The table lists the volumes per atom of 13 crystals that contain cobalt, calculated with PBE+D3(BJ) in VASP. The mean atomic mass is not a result of the calculations but follows from the formula.

| crystal | mean atomic mass (u) | volume per atom (Å³) |
|---|---|---|
| CoSn (P6/mmm) | 88.8 | 16.59 |
| TiCo (CsCl type) | 53.4 | 12.68 |
| CoSi2 (fluorite) | 38.4 | 12.42 |
| GaCo (CsCl type) | 64.3 | 11.58 |
| CoO (wurtzite) | 37.5 | 11.20 |
| AlCo (CsCl type) | 43.0 | 11.19 |
| FeCo (CsCl type) | 57.4 | 11.17 |
| CoO (R3m) | 37.5 | 11.07 |
| CoSi (P2_13) | 43.5 | 10.50 |
| CoO (rock salt) | 37.5 | 9.31 |
| CoO (R-3m) | 37.5 | 9.22 |
| CoO (WC type) | 37.5 | 9.20 |
| CoH (rock salt) | 30.0 | 6.13 |

At the extremes of volume per atom stand CoSn with 16.59 Å³ and CoH with 6.13 Å³. A higher mean atomic mass mostly goes with a larger volume per atom. The tendency does not hold for FeCo and CoSi2: the mean atomic mass of FeCo is higher (57.4 u against 38.4 u), but its volume per atom, 11.17 Å³, is smaller than that of CoSi2, 12.42 Å³.